The volumes per atom shown here were calculated for 10 crystals that contain ruthenium with Quantum ESPRESSO 7.5 at the LDA level. The mean atomic mass needs no calculation, since it follows from each formula. The densities here are likely slightly too high, since LDA usually underestimates volumes a little.

```
crystal       structure  mean atomic mass (u)  volume per atom (Å³)
TaRuSb     half-Heusler                   135                 18.78
Hf2Ru2AsP           P-6                   111                 14.97
RuMo              P-3m1                    99                 14.14
NiPtRu2           P-6m2                   114                 12.89
NiRu2             P-62m                    87                 12.19
Ta2CrRuN2          P4mm                    90                 11.07
Ta2NbRuO8          Cmm2                    57                 11.06
TaRuO4             Cmmm                    58                 10.73
Ca2RuH6           Fm-3m                    21                  9.68
RuMoN2           P4/mmm                    56                  9.60
```

TaRuSb and RuMoN2 mark the two ends of the range in volume per atom, with 18.78 Å³ and 9.60 Å³. A larger volume per atom tends to come with a higher mean atomic mass. Compare Hf2Ru2AsP and NiPtRu2. With 14.97 Å³, the volume per atom of Hf2Ru2AsP is larger than the 12.89 Å³ of NiPtRu2, yet its mean atomic mass, 111 u, is lower than 114 u.